# Calculated values of mean nearest-neighbour distance, Poisson's ratio and Young's modulus for crystals that contain thorium

For 7 crystals that contain thorium, the mean nearest-neighbour distance, Poisson's ratio and Young's modulus were calculated with r2SCAN+D3(BJ) using the unnamed plane-wave code, and the results are given in the table.

\begin{tabular}{lrrrr}
\hline
crystal & structure & mean nearest-neighbour distance (Å) & Poisson's ratio & Young's modulus (GPa) \\
\hline
ThS3 & P2\_1/m & 2.4684 & 0.274 & 47.28 \\
Th2Se3S3 & Pm & 2.5546 & 0.276 & 43.10 \\
ThSe3 & P2\_1/m & 2.6696 & 0.274 & 42.33 \\
Th2SeS5 & Pm & 2.5055 & 0.290 & 41.39 \\
ThSe2S & Pm & 2.6039 & 0.289 & 39.09 \\
ThCa2HfBr12 & Pmm2 & 2.8786 & 0.284 & 31.66 \\
ThCaBr6 & Pmma & 2.9694 & 0.296 & 30.07 \\
\hline
\end{tabular}

In most cases, the Young's modulus is lower where the Poisson's ratio is higher. The tendency does not hold for Th2SeS5 and ThCa2HfBr12. With a Poisson's ratio of 0.290, Th2SeS5 exceeds ThCa2HfBr12 (0.284), but its Young's modulus, 41.39 GPa, is higher than that of ThCa2HfBr12, 31.66 GPa.